# Calculated outward shift of the neighbours and maximum shift of a host atom of nitrogen vacancies

Each of the 15 nitrogen vacancies below appears with its outward shift of the neighbours and maximum shift of a host atom. The values come from calculations with SevenNet-0+D3(BJ) in SevenNet 0.13.0.

```json
[
  {"crystal": "AlN", "crystal structure": "wurtzite", "defect": "N vacancy, cell of 35 atoms", "mean outward shift of neighbours (Å)": -0.039, "max. shift of a host atom (Å)": 0.043},
  {"crystal": "Ca3BN3", "crystal structure": "P4/mmm", "defect": "N vacancy (5-fold site), cell of 27 atoms", "mean outward shift of neighbours (Å)": 0.061, "max. shift of a host atom (Å)": 0.122},
  {"crystal": "Sc7InN8", "crystal structure": "Cmmm", "defect": "N vacancy (site 4 of 4), cell of 31 atoms", "mean outward shift of neighbours (Å)": 0.091, "max. shift of a host atom (Å)": 0.128},
  {"crystal": "Si3N4", "crystal structure": "I-43d", "defect": "N vacancy, cell of 27 atoms", "mean outward shift of neighbours (Å)": -0.137, "max. shift of a host atom (Å)": 0.138},
  {"crystal": "AlGaPN", "crystal structure": "P3m1", "defect": "N vacancy (next to 4 Al), −1% biaxial strain in the (0001) plane, cell of 31 atoms", "mean outward shift of neighbours (Å)": 0.063, "max. shift of a host atom (Å)": 0.143},
  {"crystal": "NaTaN2", "crystal structure": "R-3m", "defect": "N vacancy, cell of 27 atoms", "mean outward shift of neighbours (Å)": 0.176, "max. shift of a host atom (Å)": 0.180},
  {"crystal": "AlGa2N3", "crystal structure": "Imm2", "defect": "N vacancy (next to 1 Al and 3 Ga), cell of 29 atoms", "mean outward shift of neighbours (Å)": -0.117, "max. shift of a host atom (Å)": 0.180},
  {"crystal": "Si3Ge3N8", "crystal structure": "Pm", "defect": "N vacancy (site 6 of 8), cell of 27 atoms", "mean outward shift of neighbours (Å)": -0.117, "max. shift of a host atom (Å)": 0.195},
  {"crystal": "Al2Ga3InN6", "crystal structure": "P3m1", "defect": "N vacancy (site 4 of 6), cell of 35 atoms", "mean outward shift of neighbours (Å)": -0.025, "max. shift of a host atom (Å)": 0.213},
  {"crystal": "Sr6AlGaN6", "crystal structure": "P-6", "defect": "N vacancy (next to 1 Ga), cell of 27 atoms", "mean outward shift of neighbours (Å)": -0.070, "max. shift of a host atom (Å)": 0.221},
  {"crystal": "YSc3AlN5", "crystal structure": "R3m", "defect": "N vacancy (site 3 of 5), cell of 29 atoms", "mean outward shift of neighbours (Å)": 0.184, "max. shift of a host atom (Å)": 0.258},
  {"crystal": "Al2PN", "crystal structure": "R3m", "defect": "N vacancy, cell of 27 atoms", "mean outward shift of neighbours (Å)": -0.032, "max. shift of a host atom (Å)": 0.339},
  {"crystal": "SrN6", "crystal structure": "Fddd", "defect": "N vacancy (2-fold site), cell of 55 atoms", "mean outward shift of neighbours (Å)": -0.628, "max. shift of a host atom (Å)": 0.658},
  {"crystal": "Li3N", "crystal structure": "P6/mmm", "defect": "N vacancy, cell of 31 atoms", "mean outward shift of neighbours (Å)": 0.173, "max. shift of a host atom (Å)": 0.981},
  {"crystal": "AgNO2", "crystal structure": "Imm2", "defect": "N vacancy, cell of 31 atoms", "mean outward shift of neighbours (Å)": -0.715, "max. shift of a host atom (Å)": 1.232}
]
```

Knowing the maximum shift of a host atom of a crystal here tells little about its outward shift of the neighbours. The N vacancy in YSc3AlN5 has the largest outward shift of the neighbours in the table, 0.184 Å, and the N vacancy in AgNO2 the smallest, −0.715 Å.